The table gives the work function and density of states near the Fermi level calculated for 9 films that contain cobalt. The calculations were performed with VASP 6.6.1 at the PW91 level. The atomic positions and cell parameters had been optimized with PBE before these calculations were performed.

```
crystal        crystal structure                     film  work function (eV)  DOS within 0.2 eV of the Fermi level (states/eV per atom)
FeCo5Ru(100)                   –   8 Å, Ru at the surface                 4.6                                                        1.4
Co2NiSi6(100)               Immm                    7.6 Å                 5.0                                                        0.5
Co2SeC(100)               Pmn2_1                    7.0 Å                 5.2                                                        0.6
Co5Cu2(001)                    –  12 Å, Cu at the surface                 4.6                                                        1.1
CoCuAs4(110)                 P-1                   11.6 Å                 4.8                                                        0.5
CoNiSi4(101)              P4/mmm                   12.4 Å                 5.0                                                        0.3
VCo2Si(110)              Heusler                    8.0 Å                 4.7                                                        0.8
CoNiSiGe(010)             Pmn2_1                    5.3 Å                 4.7                                                        1.0
TiMnCo2(110)             Heusler                    6.2 Å                 4.5                                                        0.9
```

The work function ranges from 4.5 eV for TiMnCo2(110) to 5.2 eV for Co2SeC(100). On the whole, crystals with a higher density of states near the Fermi level are found to have a smaller work function. This tendency does not hold for FeCo5Ru(100) and TiMnCo2(110). Although FeCo5Ru(100) has the higher density of states near the Fermi level of the two (1.4 states/eV per atom against 0.9 states/eV per atom), its work function, 4.6 eV, is larger than that of TiMnCo2(110), 4.5 eV.